### Calculated substitution energy, distance to the site's neighbours, change in volume per atom and maximum gap near the Fermi level of oxygen-doped crystals

The substitution energy, distance to the site's neighbours, change in volume per atom and maximum gap near the Fermi level of 11 oxygen-doped crystals were computed with PBE. Quantum ESPRESSO was used for all runs, and the table shows the results.

```
crystal	crystal structure	defect	substitution energy (eV)	mean distance to neighbours (Å)	change in volume (%)	max. gap near the Fermi level (eV)
Sr2BrN	R-3m	O-doped, cell of 28 atoms	-2.78	2.676	-1.1	1.736
CaF2	fluorite	O-doped, cell of 24 atoms	4.55	2.404	0.6	5.802
Sc2InN3	P-3m1	O-doped, cell of 24 atoms	-2.44	2.343	0.0	1.097
YScAlN3	P3m1	O-doped, cell of 24 atoms	-2.78	2.271	-0.4	0.428
Sc5AlN6	C2/m	O-doped, cell of 24 atoms	-2.89	2.271	-0.5	0.380
Zr3Sn3N8	R-3m	O-doped, cell of 28 atoms	-1.98	2.258	0.8	1.403
ScAl2InN4	Pm	O-doped, cell of 32 atoms	-1.45	2.124	0.7	1.628
Ge2SiN4	P2_1/m	O-doped, cell of 28 atoms	-0.28	1.889	1.7	1.871
C	diamond	O-doped, cell of 54 atoms	5.54	1.727	1.4	1.253
BN	wurtzite	O-doped, cell of 36 atoms	3.12	1.679	0.7	5.075
AsH4F	P6_3mc	O-doped, cell of 36 atoms	1.48	0.985	1.5	2.874
```

The largest distance to the site's neighbours belongs to O-doped Sr2BrN, at 2.676 Å. The smallest belongs to O-doped AsH4F, at 0.985 Å. The distance to the site's neighbours and the change in volume per atom tend to move in opposite directions. A larger distance to the site's neighbours usually comes with a smaller change in volume per atom. An exception to the trend: O-doped CaF2 has a larger distance to the site's neighbours than O-doped Sc5AlN6 (2.404 Å against 2.271 Å), but a larger change in volume per atom (0.6 % against −0.5 %). A similar distance to the site's neighbours does not mean a similar change in volume per atom. O-doped Sc5AlN6 has 2.271 Å and O-doped Zr3Sn3N8 has 2.258 Å, but their changes in volume per atom are −0.5 % and 0.8 %. Of the crystals in the table, 8 contain nitrogen. They average 2.189 Å in distance to the site's neighbours. The remaining crystals average 1.705 Å. The defects are neutral. Their energies are for atoms exchanged with the pure elements.